For each of 14 crystals of three elements, we calculated the mean nearest-neighbour distance and elastic constant C12 with r2SCAN+D3(BJ), using GPAW.

| crystal | structure | mean nearest-neighbour distance (Å) | C12 (GPa) |
|---|---|---|---|
| CsPbBr3 | cubic perovskite | 3.191 | 7 |
| AlInTe2 | P-6m2 | 2.708 | 19 |
| SiBiTe3 | P-31m | 2.605 | 21 |
| AlGa2Sb3 | I-4m2 | 2.643 | 21 |
| Ga2TeSe | P6_3mc | 2.495 | 23 |
| Al2TeSe | P6_3mc | 2.546 | 23 |
| HfSeS | P-3m1 | 2.593 | 27 |
| ZnCdTe2 | P3m1 | 2.677 | 35 |
| AlGa2P3 | I-4m2 | 2.361 | 35 |
| Cd2SeS | P-4m2 | 2.573 | 38 |
| LiMg2Hg | Heusler | 2.894 | 40 |
| TaPtSe4 | P-3m1 | 2.550 | 41 |
| Cd2AgAu | Heusler | 2.876 | 107 |
| Zn2AgAu | Heusler | 2.708 | 128 |

The highest elastic constant C12 in the table, 128 GPa, is found for Zn2AgAu. At the other end, CsPbBr3 has the lowest elastic constant C12, 7 GPa. We see no consistent pattern linking mean nearest-neighbour distance to elastic constant C12 among these crystals.